# Band gap and effective electron mass of crystals of space group Imm2

Using GPAW 26.7.0 at the PBE level, we calculated the band gap and effective electron mass of 8 crystals of space group Imm2. The values are listed below. The geometries come from an earlier relaxation with PBEsol. The mean atomic mass needs no calculation, since it follows from the formula alone.

```
crystal    band gap (eV)  mean atomic mass (u)  electron mass (mₑ)
Ag5IBrCl3           0.71                 85.25               0.222
MgCd2Se3            1.23                 81.01               0.118
Ga2InAs2P           0.39                 72.51               0.036
Ga5As3P2            1.04                 63.53               0.065
Al3SbAs2            1.07                 58.76               0.332
Mg3TeSeS            1.99                 51.92               0.224
SrTi2PbO6           2.15                 48.65               0.702
AlGaIn2O6           2.21                 42.23               0.399
```

- There is a general tendency for the mean atomic mass to fall as the band gap rises: a larger band gap mostly goes with a lower mean atomic mass.
- MgCd2Se3 and Ga5As3P2 go against this tendency. The band gap is larger for MgCd2Se3 (1.23 eV) than for Ga5As3P2 (1.04 eV), whereas the mean atomic mass of MgCd2Se3, 81.01 u, is higher than that of Ga5As3P2, 63.53 u.
- Averaged over the 3 crystals that contain arsenic, the band gap is 0.83 eV. The remaining crystals average 1.66 eV.
- The largest band gap here is that of AlGaIn2O6, 2.21 eV, and the smallest is found for Ga2InAs2P, 0.39 eV.

Bear in mind that PBE tends to give band gaps below the measured values.